Calculated lattice parameter a, formation energy and density for crystals with the rock-salt structure

These 13 crystals with the rock-salt structure are listed with their lattice parameter a, formation energy and density, which we calculated with SevenNet-0 in SevenNet. The formula alone gives the mean atomic mass. It does not depend on the calculations.

```
crystal  mean atomic mass (u)  a (Å)  formation energy (eV/atom)  density (g/cm³)
TmN                      91.5  4.816                      -1.870           10.881
ErAs                    121.1  5.773                      -1.512            8.361
NbGe                     82.8  5.208                      -0.246            7.785
NbC                      52.5  4.505                      -0.520            7.624
GdAs                    116.1  5.896                      -1.535            7.523
SnSb                    120.2  6.204                      -0.010            6.689
GaSb                     95.7  5.795                       0.015            6.536
LaTe                    133.3  6.489                      -1.604            6.478
VC                       31.5  4.155                      -0.479            5.830
TiN                      30.9  4.253                      -1.796            5.342
AlSb                     74.4  5.751                      -0.011            5.195
TiC                      29.9  4.335                      -0.927            4.881
GaSi                     48.9  5.202                       0.143            4.615
```

Crystals with a larger lattice parameter a tend to have a higher mean atomic mass as well, though not in every case. Compare GdAs and ErAs. The lattice parameter a of GdAs is larger (5.896 Å against 5.773 Å), but its mean atomic mass is lower (116.1 u against 121.1 u). Compare AlSb with TmN as well. The lattice parameter a is larger for AlSb, 5.751 Å against 4.816 Å, yet the mean atomic mass of AlSb is lower: 74.4 u against 91.5 u for TmN. The 3 crystals that contain carbon have a mean lattice parameter a of 4.332 Å. For the others it is 5.539 Å.